Calculated minimum optical phonon frequency, c-axis phonon-limited resistivity at 300 K and c-axis product of resistivity and mean free path for crystals that contain copper

The table lists minimum optical phonon frequency, c-axis phonon-limited resistivity at 300 K and c-axis product of resistivity and mean free path for 16 crystals that contain copper, all calculated with PBEsol in the unnamed plane-wave code.

| crystal | structure | min. optical phonon at Γ (cm⁻¹) | c-axis phonon-limited resistivity at 300 K (μΩ cm) | c-axis product of resistivity and mean free path (×10⁻¹⁶ Ω m²) |
|---|---|---|---|---|
| AlCuPt2 | P3m1 | 54 | 16.92 | 31.04 |
| TaAlCoCu | P4mm | 136 | 36.32 | 28.34 |
| HfCu2Si2 | I4/mmm | 137 | 31.51 | 25.71 |
| TiCuAgRu | I-4m2 | 140 | 17.94 | 20.05 |
| BaAl3Cu | I4mm | 105 | 29.28 | 19.40 |
| TaCuW2 | P4mm | 116 | 15.97 | 17.12 |
| CuPt | WC type | 99 | 7.16 | 12.33 |
| Al2CuRu | P4/mmm | 145 | 11.19 | 12.01 |
| AlCuRu2 | I-4m2 | 158 | 73.80 | 10.03 |
| Ta2CuIr | I4/mmm | 104 | 22.52 | 9.05 |
| Cu2AgPt | I-4m2 | 134 | 3.36 | 9.01 |
| CuRu3 | P4/mmm | 145 | 30.62 | 8.94 |
| InNiCu2 | P4/mmm | 122 | 9.44 | 8.48 |
| Ta2CuRh | I4/mmm | 117 | 20.11 | 7.74 |
| CuIr | WC type | 108 | 29.79 | 7.59 |
| CuIr3 | P-6m2 | 77 | 20.28 | 6.38 |

The c-axis product of resistivity and mean free path does not follow the c-axis phonon-limited resistivity at 300 K in any obvious way across these crystals. BaAl3Cu and CuIr have nearly the same c-axis phonon-limited resistivity at 300 K (29.28 μΩ cm and 29.79 μΩ cm) but clearly different c-axis products of resistivity and mean free path (19.40 ×10⁻¹⁶ Ω m² and 7.59 ×10⁻¹⁶ Ω m²).